Refractive index, static permittivity and minimum optical phonon frequency of crystals that contain nitrogen

This table brings together 11 crystals that contain nitrogen and reports their refractive index, static permittivity and minimum optical phonon frequency, which we compute with PBE in VASP.

| crystal | structure | long-wavelength refractive index | static relative permittivity | min. optical phonon at Γ (cm⁻¹) |
|---|---|---|---|---|
| Al2GaN3 | Cmc2_1 | 2.223 | 9.37 | 173.66 |
| Ge3N4 | I-43d | 2.425 | 12.30 | 143.37 |
| YSc2InN4 | R3m | 3.145 | 55.01 | 94.52 |
| MgSiN2 | Pna2_1 | 2.086 | 8.79 | 213.99 |
| Y3InN4 | C2/m | 3.041 | 53.75 | 91.11 |
| Si3Ge3N8 | P-6 | 2.165 | 9.14 | 136.58 |
| Hf2GeN4 | I-42d | 2.735 | 30.48 | 71.58 |
| YAl3Ga2N6 | P3m1 | 2.397 | 11.18 | 41.39 |
| GeSnN2 | R3m | 2.795 | 11.18 | 90.16 |
| ZnSiN2 | Pna2_1 | 2.268 | 10.02 | 136.91 |
| B4PN3 | P-43m | 2.470 | 8.47 | 481.06 |

Of all entries, YSc2InN4 shows the highest static permittivity (55.01), while B4PN3 shows the lowest (8.47). The refractive index and the static permittivity mostly rise together in this table. B4PN3 and Al2GaN3 run against this trend: B4PN3 has the higher refractive index (2.470 against 2.223), yet its static permittivity is lower, 8.47 against 9.37. Averaged over the 3 crystals that contain yttrium, the static permittivity comes to 39.98, compared with 12.47 for the rest.